### A comparison of bulk modulus, density and mean nearest-neighbour distance in crystals of space group P3

In the following table, 15 crystals of space group P3 are compared by their bulk modulus, density and mean nearest-neighbour distance. These values come from calculations with MACE-MPA-0 in MACE 0.3.16.

| crystal | bulk modulus (GPa) | density (g/cm³) | mean nearest-neighbour distance (Å) |
|---|---|---|---|
| SrLi2MgAsPO8 | 87 | 3.7 | 1.7923 |
| Ba3Zn3AsPTeO14 | 75 | 5.0 | 1.8980 |
| Sc2AlGa3PN5 | 102 | 4.4 | 2.0070 |
| MgZn4CdO6 | 115 | 5.3 | 2.0090 |
| Si9SnC2 | 67 | 3.1 | 2.0239 |
| Ta3NbV2N6 | 294 | 10.6 | 2.0298 |
| Ta3Nb2VN6 | 259 | 10.8 | 2.0357 |
| Ta2MoN3 | 246 | 12.4 | 2.0530 |
| Ta2Nb3VN6 | 260 | 9.7 | 2.0606 |
| Ta4NbVN6 | 243 | 12.1 | 2.0609 |
| Zr2HfW3N6 | 245 | 11.8 | 2.1184 |
| ZrHf2W3N6 | 243 | 13.0 | 2.1239 |
| Pd6SiGe2 | 147 | 9.9 | 2.4998 |
| Hf3Ru3BiAs2 | 173 | 12.6 | 2.6331 |
| LaYBr3Cl3 | 19 | 4.1 | 2.8755 |

On the whole, the bulk modulus tends to be higher where the density is higher. Hf3Ru3BiAs2 departs from this tendency: its density is higher than that of Ta2Nb3VN6 (12.6 g/cm³ against 9.7 g/cm³), yet its bulk modulus is lower (173 GPa against 260 GPa). Likewise, ZrHf2W3N6 does not follow the pattern when it is compared with Ta3NbV2N6. With 13.0 g/cm³ for ZrHf2W3N6 and 10.6 g/cm³ for Ta3NbV2N6, ZrHf2W3N6 has the higher density, but its bulk modulus is lower (243 GPa against 294 GPa).